# Elastic constant C11, elastic constant C13, longitudinal speed of sound and density in a set of crystals that contain oxygen

Using LAMMPS with rigid-ion Morse, the elastic constant C11, elastic constant C13, longitudinal speed of sound and density of 13 crystals that contain oxygen were calculated, and they are listed in the following table.

```
crystal,C11 (GPa),C13 (GPa),longitudinal speed of sound (km/s),density (g/cm³)
BaO (NiAs type),78,34.30,3.88,6.095
BaSnO3 (R-3),180,59.85,5.05,6.232
BaCaTiO4 (I4mm),172,71.82,5.81,4.917
Sr3Al2O6 (I4/mmm),158,64.43,5.93,4.775
BaSi3GeO9 (P-6c2),195,79.99,7.11,3.890
Mg4TiSiO8 (P3m1),135,61.43,7.11,3.158
SnO2 (rutile),302,131.37,7.28,6.971
MgO (P6_3mc),166,87.58,7.67,2.761
ZrGeO4 (I4_1/amd),427,132.36,7.88,5.338
Ca2TiSnO6 (P4/mmm),302,98.91,8.00,4.670
CaSc2ZrO6 (R3),296,122.09,8.24,4.170
TiO2 (I4_1/amd),348,140.16,8.74,3.873
GeO2 (rutile),435,184.39,9.01,6.159
```

The longitudinal speed of sound ranges from 3.88 km/s for BaO to 9.01 km/s for GeO2. Crystals with a higher elastic constant C13 mostly have a higher longitudinal speed of sound as well. BaCaTiO4 and Mg4TiSiO8 break the pattern. The elastic constant C13 is 71.82 GPa for BaCaTiO4 and 61.43 GPa for Mg4TiSiO8, yet the longitudinal speed of sound of BaCaTiO4, 5.81 km/s, is lower than the 7.11 km/s of Mg4TiSiO8. On average, the longitudinal speed of sound is 5.46 km/s for the 4 crystals that contain barium and 7.76 km/s for the rest.